# Calculated lattice parameter a, density of states near the Fermi level and Fermi velocity of crystals of the NiAs type that contain antimony

For 6 crystals of the NiAs type that contain antimony, we calculated lattice parameter a, density of states near the Fermi level and Fermi velocity with LDA, using CP2K 2026.2. The results are given in the following table. The mean atomic mass requires no calculation of the crystal. It is obtained from the formula alone.

```json
[
  {"crystal": "TiSb", "a (Å)": 3.95, "mean atomic mass (u)": 85, "DOS within 0.2 eV of the Fermi level (states/eV per atom)": 0.9, "mean Fermi velocity (×10⁵ m/s)": 2.6},
  {"crystal": "FeSb", "a (Å)": 3.95, "mean atomic mass (u)": 89, "DOS within 0.2 eV of the Fermi level (states/eV per atom)": 1.0, "mean Fermi velocity (×10⁵ m/s)": 3.0},
  {"crystal": "MoSb", "a (Å)": 4.30, "mean atomic mass (u)": 109, "DOS within 0.2 eV of the Fermi level (states/eV per atom)": 0.7, "mean Fermi velocity (×10⁵ m/s)": 3.9},
  {"crystal": "CrSb", "a (Å)": 3.92, "mean atomic mass (u)": 87, "DOS within 0.2 eV of the Fermi level (states/eV per atom)": 0.6, "mean Fermi velocity (×10⁵ m/s)": 4.7},
  {"crystal": "CoSb", "a (Å)": 3.82, "mean atomic mass (u)": 90, "DOS within 0.2 eV of the Fermi level (states/eV per atom)": 0.6, "mean Fermi velocity (×10⁵ m/s)": 4.9},
  {"crystal": "NiSb", "a (Å)": 3.91, "mean atomic mass (u)": 90, "DOS within 0.2 eV of the Fermi level (states/eV per atom)": 0.5, "mean Fermi velocity (×10⁵ m/s)": 5.9}
]
```

Of all entries, CoSb shows the smallest lattice parameter a, 3.82 Å, and MoSb the largest, 4.30 Å. When the crystals are compared pairwise, the one with the higher Fermi velocity mostly has the smaller lattice parameter a. An exception is found in MoSb and TiSb. The Fermi velocity is 3.9 ×10⁵ m/s for MoSb and 2.6 ×10⁵ m/s for TiSb, so MoSb has the higher Fermi velocity, while its lattice parameter a, 4.30 Å, is larger than that of TiSb, 3.95 Å.